Below are calculated values for 16 crystals that contain iodine. The table gives the band gaps, computed with TPSS in VASP. These calculations start from structures relaxed with a different method, PBE+D3(BJ). The calculations do not give the mean atomic mass. It is derived from the formula of each crystal. The calculations give no answer on whether all these crystals can be made. Some of them are only hypothetical.

| crystal | mean atomic mass (u) | band gap (eV) |
|---|---|---|
| HgIBr (P-4m2) | 135.80 | 1.0 |
| HgICl (P-4m2) | 120.98 | 0.9 |
| HgIF (P-4m2) | 115.50 | 0.7 |
| WPI (P-6m2) | 113.90 | 0.0 |
| Mg2PbI6 (R3m) | 113.02 | 2.6 |
| Mg4Pb2I11Br (Pm) | 110.41 | 2.5 |
| SbSeI (Pnma) | 109.21 | 1.4 |
| CrI2 (P2_1) | 101.93 | 0.3 |
| Sb2SeSI2 (Pmc2_1) | 101.39 | 1.4 |
| WMoP2I2 (P-6m2) | 99.26 | 0.0 |
| Mg2PbI3Br3 (Pm) | 97.36 | 2.4 |
| SbSI (P2_1/m) | 93.57 | 1.4 |
| SbSI (Pnma) | 93.57 | 1.6 |
| Mg2PbIBr5 (Pm) | 86.91 | 2.8 |
| Zn2PI (P3m1) | 72.16 | 1.0 |
| Zn4P2IBr (P3m1) | 66.28 | 0.3 |

The band gap does not follow the mean atomic mass in any clear way here. The series HgIF 0.7 eV, HgICl 0.9 eV, HgIBr 1.0 eV replaces one element by the next one down its group. The band gap increases at every step.